This entry gives maximum shift of a host atom, outward shift of the neighbours and density of states near the Fermi level for 9 point defects in crystals that contain cadmium. The values come from PBE calculations in the unnamed code.

```json
[
  {"crystal": "Zn2Cd4PdPt", "crystal structure": "Pmm2", "defect": "Pd-on-Zn antisite (next to 8 Cd, 2 Pt and 2 Zn), cell of 32 atoms", "max. shift of a host atom (Å)": 0.1, "mean outward shift of neighbours (Å)": -0.015, "DOS within 0.4 eV of the Fermi level (states/eV per atom)": 0.342},
  {"crystal": "Ti2CdPb", "crystal structure": "I4/mmm", "defect": "Pb vacancy, cell of 31 atoms", "max. shift of a host atom (Å)": 0.2, "mean outward shift of neighbours (Å)": -0.071, "DOS within 0.4 eV of the Fermi level (states/eV per atom)": 1.048},
  {"crystal": "MgCd4O5", "crystal structure": "Immm", "defect": "O vacancy (site 1 of 3), cell of 29 atoms", "max. shift of a host atom (Å)": 0.1, "mean outward shift of neighbours (Å)": -0.054, "DOS within 0.4 eV of the Fermi level (states/eV per atom)": 0.034},
  {"crystal": "CdCu3O4", "crystal structure": "P3m1", "defect": "Cu vacancy (site 3 of 3), cell of 31 atoms", "max. shift of a host atom (Å)": 0.3, "mean outward shift of neighbours (Å)": 0.230, "DOS within 0.4 eV of the Fermi level (states/eV per atom)": 0.840},
  {"crystal": "Be4CdCu", "crystal structure": "F-43m", "defect": "Cu-on-Be antisite, cell of 24 atoms", "max. shift of a host atom (Å)": 0.1, "mean outward shift of neighbours (Å)": 0.032, "DOS within 0.4 eV of the Fermi level (states/eV per atom)": 0.138},
  {"crystal": "Cd2PdPt", "crystal structure": "C2/m", "defect": "Cd-on-Pt antisite, cell of 36 atoms", "max. shift of a host atom (Å)": 0.1, "mean outward shift of neighbours (Å)": 0.025, "DOS within 0.4 eV of the Fermi level (states/eV per atom)": 0.426},
  {"crystal": "Cd2SnSe3", "crystal structure": "P-3m1", "defect": "Se-on-Sn antisite, cell of 24 atoms", "max. shift of a host atom (Å)": 0.4, "mean outward shift of neighbours (Å)": -0.033, "DOS within 0.4 eV of the Fermi level (states/eV per atom)": 0.121},
  {"crystal": "Cd3Ni3Au2", "crystal structure": "Pmmm", "defect": "Cd vacancy (next to 4 Au, 4 Cd and 4 Ni), cell of 31 atoms", "max. shift of a host atom (Å)": 0.2, "mean outward shift of neighbours (Å)": -0.065, "DOS within 0.4 eV of the Fermi level (states/eV per atom)": 0.669},
  {"crystal": "CdSnTeSe", "crystal structure": "R3m", "defect": "Sn-on-Te antisite, cell of 28 atoms", "max. shift of a host atom (Å)": 0.4, "mean outward shift of neighbours (Å)": -0.054, "DOS within 0.4 eV of the Fermi level (states/eV per atom)": 0.237}
]
```

Maximum shift of a host atom says little about density of states near the Fermi level in this set. No clear pattern shows. The Pb vacancy in Ti2CdPb has the highest density of states near the Fermi level in the table, 1.048 states/eV per atom. The O vacancy in MgCd4O5 has the lowest density of states near the Fermi level, 0.034 states/eV per atom.